Unnamed-code calculations with PBE+D3(BJ) gave the mean nearest-neighbour distance, elastic constant C33 and elastic constant C11 of the 8 crystals that contain fluorine tabulated below.

| crystal | structure | mean nearest-neighbour distance (Å) | C33 (GPa) | C11 (GPa) |
|---|---|---|---|---|
| KYI2F2 | R3m | 2.64 | 42.1 | 35.1 |
| Sc2Br3F3 | R3 | 2.28 | 18.1 | 74.0 |
| Au2BrF | I4_1md | 2.19 | 59.2 | 30.3 |
| BiF5 | I4/m | 2.02 | 187.3 | 14.5 |
| TaF5 | I4/m | 1.91 | 245.8 | 13.2 |
| NbF5 | I4/m | 1.90 | 228.5 | 12.9 |
| AsF5 | I4/m | 1.75 | 178.8 | 8.5 |
| PF5 | I4/m | 1.62 | 171.4 | 8.0 |

The mean nearest-neighbour distance is largest for KYI2F2 and smallest for PF5, at 2.64 Å and 1.62 Å. A higher elastic constant C11 tends to go with a larger mean nearest-neighbour distance. The tendency fails for Sc2Br3F3 compared with KYI2F2: elastic constant C11 74.0 GPa against 35.1 GPa, yet mean nearest-neighbour distance 2.28 Å against 2.64 Å, so its mean nearest-neighbour distance is smaller despite its higher elastic constant C11.